# Table of maximum gap near the Fermi level, maximum shift of a host atom and defect formation energy for lithium interstitials

Calculations with PBE+D3(BJ), carried out in the unnamed plane-wave code, yielded the maximum gap near the Fermi level, maximum shift of a host atom and defect formation energy of the 10 lithium interstitials shown in the table.

```
crystal    crystal structure                                                                       defect  max. gap near the Fermi level (eV)  max. shift of a host atom (Å)  defect formation energy (eV)
MgCl2              CdI2 type                                            Li interstitial, cell of 28 atoms                                 5.4                            0.3                           1.6
AlCl3                   C2/m   Li interstitial, +2.4% biaxial strain in the (001) plane, cell of 33 atoms                                 4.9                            0.1                           0.4
HfNCl                   R-3m  Li interstitial, +1.6% biaxial strain in the (0001) plane, cell of 25 atoms                                 2.1                            0.1                          -0.9
Al8Se7S                   Cm                                            Li interstitial, cell of 33 atoms                                 1.2                            0.2                          -0.4
W3MoS8                  Pmm2                                            Li interstitial, cell of 25 atoms                                 0.8                            0.1                          -0.5
W2Mo2Se7S                 Cm                                            Li interstitial, cell of 25 atoms                                 0.8                            0.1                          -0.5
WMoS4                  P-6m2                                            Li interstitial, cell of 25 atoms                                 0.8                            0.1                          -0.6
Ta2Br5Cl3                 Cm                                            Li interstitial, cell of 31 atoms                                 0.7                            0.1                          -1.9
MoS2                P6_3/mmc                                            Li interstitial, cell of 25 atoms                                 0.7                            0.1                          -0.7
BiSbS3                P2_1/m                                            Li interstitial, cell of 31 atoms                                 0.4                            0.3                          -1.2
```

Crystals with a larger maximum gap near the Fermi level tend to have a higher defect formation energy as well. One departure is seen for the Li interstitial in HfNCl, whose maximum gap near the Fermi level of 2.1 eV is larger than the 0.8 eV of the Li interstitial in W3MoS8, while its defect formation energy of -0.9 eV is lower than the -0.5 eV of the Li interstitial in W3MoS8. The highest defect formation energy in the table is found for the Li interstitial in MgCl2 (1.6 eV), the lowest for the Li interstitial in Ta2Br5Cl3 (-1.9 eV). Only neutral defects are considered, and the exchange of atoms is taken to be with the pure elements.